# Table of formation energy and maximum atomic spin moment for crystals of space group I4_1/amd

The table below lists the formation energy and maximum atomic spin moment of 20 crystals of space group I4_1/amd, as calculated with PBE+U in VASP. The column with the mean atomic mass requires no calculation, since it is determined by the formula alone.

| crystal | mean atomic mass (u) | formation energy (eV/atom) | max. spin moment of an atom (μB) |
|---|---|---|---|
| Mg2VO4 | 23 | -2.81 | 0.99 |
| CdNi2O4 | 42 | -1.10 | 1.29 |
| Ni2Tc2O7 | 38 | -1.48 | 1.79 |
| Nb2Ni2O7 | 38 | -2.12 | 1.84 |
| Lu2Cr2O7 | 51 | -2.99 | 2.09 |
| V2InO4 | 40 | -2.22 | 2.26 |
| Co2Tc2O7 | 39 | -1.55 | 2.72 |
| FeRh2O4 | 47 | -1.25 | 3.71 |
| Fe2Sb2O7 | 42 | -1.71 | 3.78 |
| FeAg2F5 | 46 | -1.85 | 4.31 |
| MnCr2O4 | 32 | -2.33 | 4.57 |
| Mn2Re2O7 | 54 | -1.89 | 4.64 |
| EuCo9Si2 | 62 | -0.19 | 6.67 |
| EuZnSi2 | 68 | -0.31 | 6.68 |
| EuCo9Ge2 | 69 | -0.05 | 6.69 |
| EuCo9Sn2 | 77 | 0.11 | 6.70 |
| EuGa2In | 102 | -0.38 | 6.75 |
| GdAu9Si2 | 166 | -0.17 | 6.91 |
| GdMnSi2 | 67 | -0.55 | 6.92 |
| GdFe9Ge2 | 67 | -0.11 | 7.04 |

Of the crystals listed, GdFe9Ge2 has the largest maximum atomic spin moment, 7.04 μB, and Mg2VO4 the smallest, 0.99 μB. As the mean atomic mass increases, the maximum atomic spin moment mostly increases too. Not every pair follows this pattern. For Lu2Cr2O7 the mean atomic mass is 51 u and for MnCr2O4 it is 32 u, so Lu2Cr2O7 has the higher mean atomic mass, yet the maximum atomic spin moment of Lu2Cr2O7, 2.09 μB, is smaller than the 4.57 μB of MnCr2O4. Another case that does not follow the tendency concerns EuCo9Sn2 and GdFe9Ge2. EuCo9Sn2 has the higher mean atomic mass of the two (77 u compared with 67 u), whereas its maximum atomic spin moment is smaller, at 6.70 μB compared with 7.04 μB for GdFe9Ge2. The maximum atomic spin moment increases at every step of the series EuCo9Si2 6.67 μB, EuCo9Ge2 6.69 μB, EuCo9Sn2 6.70 μB, in which one element is replaced by the next one down its group. Separating the 11 crystals that contain oxygen from the others gives mean maximum atomic spin moments of 2.70 μB and 6.52 μB, respectively.